### Calculated surface energy and mean nearest-neighbour distance of films with (100) faces that contain molybdenum

Here 18 films with (100) faces that contain molybdenum are set out with their surface energy and mean nearest-neighbour distance. None of these figures is measured: each was computed with PET-MAD-S 1.6 in UPET.

```json
[
  {"crystal": "Ta2WMo2(100)", "crystal structure": "C2/m", "film": "19.6 Å", "surface energy (J/m²)": 3.009, "mean nearest-neighbour distance (Å)": 2.6934},
  {"crystal": "Nb2W2Mo(100)", "crystal structure": "C2/m", "film": "19.7 Å", "surface energy (J/m²)": 3.409, "mean nearest-neighbour distance (Å)": 2.6843},
  {"crystal": "W2Mo3(100)", "crystal structure": "C2/m", "film": "19.2 Å", "surface energy (J/m²)": 3.276, "mean nearest-neighbour distance (Å)": 2.6604},
  {"crystal": "TaWMo(100)", "crystal structure": "Fmm2", "film": "6.4 Å", "surface energy (J/m²)": 3.585, "mean nearest-neighbour distance (Å)": 2.6164},
  {"crystal": "TiMo(100)", "crystal structure": "Cmmm", "film": "9.5 Å", "surface energy (J/m²)": 2.698, "mean nearest-neighbour distance (Å)": 2.6114},
  {"crystal": "NbMo2(100)", "crystal structure": "Fmmm", "film": "6.3 Å", "surface energy (J/m²)": 3.161, "mean nearest-neighbour distance (Å)": 2.6093},
  {"crystal": "WMo(100)", "crystal structure": "Cmmm", "film": "6.3 Å", "surface energy (J/m²)": 3.800, "mean nearest-neighbour distance (Å)": 2.5976},
  {"crystal": "WMoSi2Ge2(100)", "crystal structure": "C2/m", "film": "12.1 Å", "surface energy (J/m²)": 1.643, "mean nearest-neighbour distance (Å)": 2.5796},
  {"crystal": "VMoGe4(100)", "crystal structure": "P2_1/m", "film": "12.6 Å", "surface energy (J/m²)": 1.779, "mean nearest-neighbour distance (Å)": 2.5574},
  {"crystal": "WMoSi4(100)", "crystal structure": "C2/m", "film": "15.6 Å", "surface energy (J/m²)": 2.138, "mean nearest-neighbour distance (Å)": 2.5529},
  {"crystal": "TaWMoSi6(100)", "crystal structure": "Fmm2", "film": "4.6 Å", "surface energy (J/m²)": 2.158, "mean nearest-neighbour distance (Å)": 2.5253},
  {"crystal": "NbMoSi4(100)", "crystal structure": "Cmmm", "film": "4.6 Å", "surface energy (J/m²)": 2.027, "mean nearest-neighbour distance (Å)": 2.5206},
  {"crystal": "VWMoSi6(100)", "crystal structure": "Fmm2", "film": "6.7 Å", "surface energy (J/m²)": 2.305, "mean nearest-neighbour distance (Å)": 2.5128},
  {"crystal": "WMo3N2(100)", "crystal structure": "Imm2", "film": "6.3 Å", "surface energy (J/m²)": 2.176, "mean nearest-neighbour distance (Å)": 2.0754},
  {"crystal": "Nb2MoN3(100)", "crystal structure": "Cmcm", "film": "4.4 Å", "surface energy (J/m²)": 2.409, "mean nearest-neighbour distance (Å)": 2.0530},
  {"crystal": "TiMoN(100)", "crystal structure": "I-4m2", "film": "6.4 Å", "surface energy (J/m²)": 2.231, "mean nearest-neighbour distance (Å)": 2.0522},
  {"crystal": "Ti3MoSi2C6(100)", "crystal structure": "C2", "film": "9.7 Å", "surface energy (J/m²)": 1.786, "mean nearest-neighbour distance (Å)": 1.9013},
  {"crystal": "HfMoO5(100)", "crystal structure": "Pmn2_1", "film": "3.8 Å", "surface energy (J/m²)": 0.432, "mean nearest-neighbour distance (Å)": 1.8491}
]
```

No crystal in the table exceeds the mean nearest-neighbour distance of Ta2WMo2(100), which is 2.6934 Å, and none falls below that of HfMoO5(100), which is 1.8491 Å. The surface energy and the mean nearest-neighbour distance broadly rise together: the crystals with a higher surface energy are, for the most part, those with a larger mean nearest-neighbour distance. This does not hold for every pair. Although the surface energy of Nb2MoN3(100) (2.409 J/m²) is higher than that of WMoSi2Ge2(100) (1.643 J/m²), the mean nearest-neighbour distance of Nb2MoN3(100) is smaller: 2.0530 Å against 2.5796 Å. The surface energy hardly distinguishes VMoGe4(100) (1.779 J/m²) from Ti3MoSi2C6(100) (1.786 J/m²), yet their mean nearest-neighbour distances differ markedly, at 2.5574 Å and 1.9013 Å.